For 8 crystals of three elements we calculated the reflectance at 589 nm, onset of strong absorption and median optical transition energy with r2SCAN (shifted to the B3LYP gap), using VASP. The results are collected in the table below. Do not count the mean atomic mass among the computed results. It is fixed by the formula.

| crystal | structure | mean atomic mass (u) | reflectance at 589 nm (%) | onset of absorption above 10 per μm (eV) | median optical transition energy (eV) |
|---|---|---|---|---|---|
| MgSiO3 | R-3 | 20.08 | 6.05 | 9.12 | 16.0 |
| CuBSe2 | I-42d | 58.07 | 23.47 | 3.88 | 6.5 |
| ZnSnP2 | I-42d | 61.51 | 30.98 | 2.77 | 5.1 |
| TiSnF6 | Fm-3m | 35.07 | 5.40 | 5.79 | 7.8 |
| TiSnBr6 | Fm-3m | 80.75 | 19.15 | 2.97 | 4.0 |
| CuBS2 | I-42d | 34.62 | 20.92 | 4.47 | 7.7 |
| CsPbI3 | Cmcm | 144.16 | 14.25 | 3.71 | 6.0 |
| CuInS2 | P-4m2 | 60.62 | 21.14 | 2.74 | 6.4 |

Of the crystals listed, MgSiO3 has the highest median optical transition energy (16.0 eV) and TiSnBr6 has the lowest median optical transition energy (4.0 eV). The table shows an inverse tendency between median optical transition energy and mean atomic mass. A higher median optical transition energy mostly comes with a lower mean atomic mass. When TiSnF6 and CuBS2 are compared, the tendency is reversed: TiSnF6 has the higher median optical transition energy, 7.8 eV against 7.7 eV, yet its mean atomic mass is higher, 35.07 u against 34.62 u.